The table below gives the substitution energy and density of states near the Fermi level of 18 point defects in crystals that contain nitrogen, calculated with PBE in VASP.

```
crystal     crystal structure                      defect  substitution energy (eV)  DOS within 0.4 eV of the Fermi level (states/eV per atom)
HfTi2N3                  P2/m   C-doped, cell of 24 atoms                      1.43                                                        0.4
Ti5C2N3                  C2/m   W-doped, cell of 30 atoms                      2.03                                                        0.3
ZrHfTi2N4                Cmmm  Pb-doped, cell of 32 atoms                      8.41                                                        0.4
TiN                 rock salt  Mo-doped, cell of 32 atoms                      3.09                                                        0.4
TiMoN2               P6_3/mmc  In-doped, cell of 32 atoms                      3.96                                                        0.5
AlGa3As2N2               P3m1  Sn-doped, cell of 32 atoms                      2.00                                                        0.1
ScN                 rock salt  Ta-doped, cell of 32 atoms                      0.50                                                        0.1
HfTi2NbN4                P3m1  Mo-doped, cell of 32 atoms                      2.61                                                        0.4
Nb2WCN2                  P3m1   P-doped, cell of 24 atoms                      1.08                                                        0.2
NbN                 NiAs type   S-doped, cell of 36 atoms                      3.13                                                        0.2
YPd3I2N2                   Cc  Te-doped, cell of 32 atoms                      0.74                                                        0.4
TiNbN2                   Pmm2  Hf-doped, cell of 32 atoms                     -0.28                                                        0.6
TaWMoN3                  P3m1   O-doped, cell of 24 atoms                     -1.30                                                        0.3
Sc3TiN4                 Pm-3m  In-doped, cell of 32 atoms                      4.54                                                        0.2
ZrTiN2                   Amm2  Mo-doped, cell of 24 atoms                      2.77                                                        0.4
TaNbN2                  P-6m2   B-doped, cell of 36 atoms                      1.48                                                        0.3
Hf5C2N3                  R-3m   B-doped, cell of 30 atoms                      2.44                                                        0.2
Al2Ga2AsN3               P3m1  Mg-doped, cell of 32 atoms                     -0.37                                                        0.1
```

In terms of substitution energy, Pb-doped ZrHfTi2N4 (8.41 eV) and O-doped TaWMoN3 (-1.30 eV) mark the two ends of the range. No clear relationship between the substitution energy and the density of states near the Fermi level emerges from this table. A mean substitution energy of 3.17 eV is found for the 9 crystals that contain titanium, and one of 1.08 eV for those that do not. Each defect is neutral, and the energies given correspond to exchange of atoms with the pure elements.